# Crystals of space group P-43m: lattice parameter a and shear modulus

We ran PET-OMat-S+D3(BJ) calculations in UPET for 11 crystals of space group P-43m. The table shows the resulting lattice parameter a and shear modulus.

```
crystal   a (Å)  shear modulus (GPa)
Ga3AlAs4   5.68                 39.7
Al4AsP3    5.50                 45.0
Al3InN4    4.53                 99.1
Mg3PbSe4   6.14                  2.5
AlIn3N4    4.85                 69.3
SnI4       6.08                  4.4
GaAl3As4   5.67                 39.6
In4Sb3P    6.39                 20.1
Al4Sb3As   6.03                 30.3
GaIn3Sb4   6.44                 18.7
Zn4Te3Se   5.98                 21.2
```

A higher shear modulus tends to go with a smaller lattice parameter a. Compare In4Sb3P and SnI4. In4Sb3P has a higher shear modulus (20.1 GPa, against 4.4 GPa for SnI4), but a larger lattice parameter a (6.39 Å, against 6.08 Å). The 6 crystals that contain aluminium have a mean shear modulus of 53.8 GPa. For the others, the mean is 13.4 GPa. Al3InN4 has the highest shear modulus, at 99.1 GPa. Mg3PbSe4 has the lowest shear modulus, at 2.5 GPa.